Calculated elastic constant C12, elastic constant C44, volume per atom and Debye temperature for 7 crystals that contain niobium follow. Method: GFN1-xTB, program: tblite.

```
crystal    structure  C12 (GPa)  C44 (GPa)  volume per atom (Å³)  elastic Debye temperature (K)
NbSi3Ge3C        R3m       27.2       26.3                  18.8                         231.45
TaNb6         I4/mmm       88.3       47.7                  18.7                         266.80
Nb7Au          Im-3m      107.7       82.5                  17.8                         284.88
Nb5S4           I4/m       43.3       43.6                  17.5                         287.29
Nb7V          I4/mmm       77.0       56.4                  17.7                         288.66
NbSi3C4        P-4m2       72.0       83.7                  12.0                         662.48
NbSi5C6         P3m1      120.3       72.9                  11.7                         766.54
```

- The table shows Debye temperature falling as volume per atom rises. Crystals with a larger volume per atom mostly have a lower Debye temperature.
- Nb7V and Nb5S4 break the pattern. Volume per atom: 17.7 Å³ for Nb7V, 17.5 Å³ for Nb5S4. Debye temperature: 288.66 K for Nb7V, 287.29 K for Nb5S4, so the Debye temperature of Nb7V is higher.
- The highest Debye temperature in the table belongs to NbSi5C6 (766.54 K), the lowest to NbSi3Ge3C (231.45 K).
- Mean Debye temperature: 553.49 K for the 3 crystals that contain carbon, 281.91 K for the rest.